## A data brief on boron vacancies in crystals that contain boron: outward shift of the neighbours and maximum atomic spin moment

The table below gives the outward shift of the neighbours and maximum atomic spin moment of 7 boron vacancies in crystals that contain boron, calculated with PBEsol in the unnamed plane-wave code.

| crystal | crystal structure | defect | mean outward shift of neighbours (Å) | max. spin moment of an atom (μB) |
|---|---|---|---|---|
| Fe2MoB4 | Immm | B vacancy (9-fold site), cell of 34 atoms | -0.08 | 1.79 |
| Fe2B | I4/mcm | B vacancy, cell of 23 atoms | -0.01 | 1.82 |
| Co3NiB2 | Cmmm | B vacancy, cell of 35 atoms | -0.01 | 1.28 |
| EuB6 | Pm-3m | B vacancy, cell of 27 atoms | 0.00 | 6.60 |
| GaBO3 | R-3c | B vacancy, cell of 39 atoms | 0.04 | 0.74 |
| KBe2BO3F2 | R32 | B vacancy, cell of 35 atoms | 0.07 | 0.75 |
| B4C | R-3m | B vacancy (next to 5 B and 1 C), cell of 59 atoms | 0.07 | 0.08 |

In most cases, a crystal whose outward shift of the neighbours is larger has a smaller maximum atomic spin moment. The trend does not hold for the B vacancy in EuB6 and the B vacancy in Fe2MoB4. Although the B vacancy in EuB6 has a larger outward shift of the neighbours (0.00 Å versus -0.08 Å), its maximum atomic spin moment is larger, at 6.60 μB compared with 1.79 μB.